Each row is one of 9 point defects in crystals that contain gallium. The maximum gap near the Fermi level, maximum shift of a host atom, maximum atomic spin moment and outward shift of the neighbours come from calculations with PBE. The program was VASP 6.6.1.

```
crystal    crystal structure                                            defect  max. gap near the Fermi level (eV)  max. shift of a host atom (Å)  max. spin moment of an atom (μB)  mean outward shift of neighbours (Å)
Al3GaO6                  R-3                      Ga vacancy, cell of 39 atoms                                4.30                          0.131                             0.275                                 0.122
Al5GaN6                 P31m         N vacancy (site 1 of 3), cell of 35 atoms                                2.66                          0.036                             0.043                                -0.022
GaAlN2                 P-4m2                      Ga vacancy, cell of 31 atoms                                1.91                          0.178                             0.423                                 0.178
AlGaIn2O6                 R3        In vacancy (site 1 of 2), cell of 39 atoms                                1.76                          0.332                             0.413                                 0.141
GaInO3                   R32                      In vacancy, cell of 39 atoms                                1.12                          0.415                             0.424                                 0.164
AlGa3AsP3                R3m                      Al vacancy, cell of 31 atoms                                0.95                          0.316                             0.119                                -0.072
AlGaS3                  C2/m                      Ga vacancy, cell of 29 atoms                                0.94                          0.724                             0.299                                -0.047
Al2GaInN4                I-4        Al vacancy (site 1 of 2), cell of 31 atoms                                0.66                          0.245                             0.450                                 0.243
Al2GaN3               Cmc2_1  N-on-Al antisite (site 2 of 2), cell of 24 atoms                                0.40                          0.341                             0.164                                 0.014
```

Here maximum gap near the Fermi level and maximum shift of a host atom mostly move in opposite directions. A larger maximum gap near the Fermi level usually comes with a smaller maximum shift of a host atom. The In vacancy in GaInO3 and the Al vacancy in Al2GaInN4 break the pattern. With 1.12 eV against 0.66 eV, the In vacancy in GaInO3 has the larger maximum gap near the Fermi level. Its maximum shift of a host atom of 0.415 Å is larger than the 0.245 Å of the Al vacancy in Al2GaInN4. The same happens with the Ga vacancy in AlGaS3 and the N-on-Al antisite in Al2GaN3. Of the two, the Ga vacancy in AlGaS3 has the larger maximum gap near the Fermi level: 0.94 eV as against 0.40 eV. But the maximum shift of a host atom of the Ga vacancy in AlGaS3 is larger than that of the N-on-Al antisite in Al2GaN3, at 0.724 Å as against 0.341 Å. Of all the crystals here, the Ga vacancy in AlGaS3 has the largest maximum shift of a host atom: 0.724 Å. At the other end sits the N vacancy in Al5GaN6, with 0.036 Å.